## Calculated volume per atom, minimum optical phonon frequency and band gap for crystals of space group P312

I used VASP with PBE to calculate the volume per atom, minimum optical phonon frequency and band gap of the 10 crystals of space group P312 in this table.

```
crystal	volume per atom (Å³)	min. optical phonon at Γ (cm⁻¹)	band gap (eV)
LiNiClO6	10.0	157.97	1.1
LiNiBrO6	10.7	157.03	1.0
LiPdClO6	10.8	108.48	1.3
LiPtClO6	11.0	102.19	0.9
NbGeAsO6	12.6	-112.18	0.9
Ta6CN2	13.6	118.68	0.0
MoGePbO6	13.9	-92.22	0.7
NbPbAsO6	14.2	-50.41	1.3
LaTiBiO6	14.7	66.10	1.6
BaGaCuF6	16.6	-43.62	0.5
```

The band gap ranges from 0.0 eV for Ta6CN2 to 1.6 eV for LaTiBiO6. I see no clear relation between volume per atom and band gap in this table. Replacing one element by the next in its group gives LiNiClO6 1.1 eV, LiPdClO6 1.3 eV, LiPtClO6 0.9 eV, so the band gap does not move steadily either way. A negative entry in the phonon column marks an imaginary frequency. I take that as a sign that this form of the structure is not stable. I keep in mind that calculations like these say nothing about whether each crystal can be made, and some exist only on paper.